The bulk modulus and maximum zone-centre phonon frequency without LO shift of 15 crystals of space group Imm2 fill the table below. None of these numbers is measured. UPET computes them all with PET-MAD-S 1.6.

| crystal | bulk modulus (GPa) | max. phonon at Γ, no LO shift (cm⁻¹) |
|---|---|---|
| In2BAsN2 | 122 | 928.40 |
| Al2B3As2P3 | 109 | 711.95 |
| Hf2NbCN2 | 221 | 610.86 |
| VMoN2 | 278 | 598.87 |
| MgBe4Se4S | 72 | 593.23 |
| Ga2InAsN2 | 117 | 557.39 |
| BeCd2SeS2 | 65 | 556.46 |
| InB2Sb3 | 74 | 541.60 |
| In2BSb2As | 56 | 538.28 |
| Si3Ge2Sn | 70 | 462.07 |
| Al3SbAsP | 64 | 401.44 |
| HfReTe2S2 | 46 | 381.29 |
| In5SbAs2P2 | 56 | 304.90 |
| In5Sb4As | 45 | 206.05 |
| ZnHg2Te2Se | 45 | 182.69 |

Crystals with a higher maximum zone-centre phonon frequency without LO shift mostly have a higher bulk modulus as well. With a maximum zone-centre phonon frequency without LO shift of 928.40 cm⁻¹, In2BAsN2 outranks VMoN2 at 598.87 cm⁻¹. Its bulk modulus, however, comes out lower: 122 GPa for In2BAsN2 against 278 GPa for VMoN2. VMoN2 and MgBe4Se4S have nearly the same maximum zone-centre phonon frequency without LO shift, 598.87 cm⁻¹ and 593.23 cm⁻¹, but clearly different bulk moduli, 278 GPa and 72 GPa.